Crystals that contain tantalum, calculated formation energy, volume per atom and Drude plasma energy

The table lists the formation energy, volume per atom and Drude plasma energy of 9 crystals that contain tantalum, calculated with PBEsol in VASP 6.6.1.

\begin{tabular}{lrrr}
\hline
crystal & formation energy (eV/atom) & volume per atom (Å³) & Drude plasma energy (eV) \\
\hline
TaN (rock salt) & -1.0610 & 10.502 & 10.9 \\
HfTaNbN3 (I4mm) & -1.4401 & 10.799 & 8.8 \\
Ta2NbC3 (Immm) & -0.6640 & 10.981 & 7.5 \\
Zr2TaC2N (P3m1) & -1.1349 & 11.875 & 5.4 \\
Ta2B (I4/mcm) & -0.5577 & 13.385 & 4.6 \\
TaNbMoP3 (P3m1) & -0.9400 & 15.044 & 3.5 \\
TaNbMo4 (Cmmm) & -0.1426 & 16.012 & 7.1 \\
TiTaSi2 (R-3m) & -0.3111 & 16.258 & 4.4 \\
TaGe (Cmcm) & -0.1206 & 16.447 & 4.2 \\
\hline
\end{tabular}

The highest Drude plasma energy in the table belongs to TaN (10.9 eV), the lowest to TaNbMoP3 (3.5 eV). Crystals with a higher Drude plasma energy mostly have a smaller volume per atom. TaNbMo4 goes against this: its Drude plasma energy is higher than that of Ta2B (7.1 eV against 4.6 eV), yet its volume per atom is larger (16.012 Å³ against 13.385 Å³). The mean Drude plasma energy is 8.4 eV among the 3 crystals that contain nitrogen and 5.2 eV among the rest. Some of these crystals exist only on paper. Calculations of this kind cannot tell which ones can be made.